### Properties of crystals of three elements: band gap and estimated Vickers hardness

The table below gives the band gap and estimated Vickers hardness of 6 crystals of three elements, all calculated with PBEsol in VASP.

| crystal | structure | band gap (eV) | estimated Vickers hardness (GPa) |
|---|---|---|---|
| In3As2P | Imm2 | 0.000 | 4 |
| In3SbP2 | I-4m2 | 0.000 | 4 |
| Ga2InSb3 | C222 | 0.000 | 4 |
| Si4GeSn | Imm2 | 0.203 | 8 |
| Al5Sb4P | Imm2 | 0.653 | 5 |
| Al3Sb2P | I-4m2 | 0.770 | 5 |

A mean band gap of 0.000 eV is found for the 3 crystals that contain indium, and one of 0.542 eV for the remainder. On the whole, the estimated Vickers hardness is higher where the band gap is larger. The tendency does not hold for Al3Sb2P and Si4GeSn. With a band gap of 0.770 eV, Al3Sb2P exceeds Si4GeSn (0.203 eV), while its estimated Vickers hardness of 5 GPa is lower than the 8 GPa of Si4GeSn.